### Density of states near the Fermi level, work function and mean nearest-neighbour distance of films that contain tin from calculation

Here you find 12 films that contain tin with their density of states near the Fermi level, work function and mean nearest-neighbour distance, each calculated with PBE in GPAW.

| crystal | crystal structure | film | DOS within 0.2 eV of the Fermi level (states/eV per atom) | work function (eV) | mean nearest-neighbour distance (Å) |
|---|---|---|---|---|---|
| MgCu2SnSe4(100) | C2/m | 6.3 Å | 0.45 | 5.45 | 2.4533 |
| LiAuSn(10-10) | P6_3/mmc | 8.2 Å | 0.31 | 4.53 | 2.8302 |
| ZnSnN2(11-20) | P-6m2 | 3.7 Å | 0.23 | 4.50 | 2.0362 |
| Cu2AgSn(010) | P2_1/m | 6.7 Å | 0.32 | 4.47 | 2.6923 |
| Li2ZnAu2Sn(10-10) | – | 8 Å, Zn at the surface | 0.32 | 4.42 | 2.7609 |
| CuPtSn2(010) | Pnnm | 10.7 Å | 0.61 | 4.37 | 2.6774 |
| Cu3Sn(10-10) | P6_3/mmc | 9.7 Å | 0.39 | 4.32 | 2.5893 |
| SiSn(100) | – | 11 Å, Si at the surface | 0.43 | 4.30 | 2.7454 |
| Ge3Sn4(001) | C2/m | 18.5 Å | 0.49 | 4.15 | 2.8678 |
| Ga2SnPb(100) | – | 11 Å, Pb at the surface | 0.56 | 3.91 | 3.0508 |
| Li2AgSn(110) | Heusler | 6.9 Å | 0.41 | 3.91 | 2.7656 |
| Ca2GeSn(010) | Amm2 | 4.7 Å | 1.07 | 2.93 | 2.8344 |

The mean nearest-neighbour distance is largest for Ga2SnPb(100), at 3.0508 Å, and smallest for ZnSnN2(11-20), at 2.0362 Å. As the work function rises, the mean nearest-neighbour distance tends to fall. LiAuSn(10-10) does not fit this tendency: its work function is larger than that of Cu3Sn(10-10) (4.53 eV against 4.32 eV), yet its mean nearest-neighbour distance is larger, 2.8302 Å against 2.5893 Å. The work function is 4.50 eV for ZnSnN2(11-20) and 4.42 eV for Li2ZnAu2Sn(10-10), almost equal. The mean nearest-neighbour distance, however, is 2.0362 Å for ZnSnN2(11-20) and 2.7609 Å for Li2ZnAu2Sn(10-10).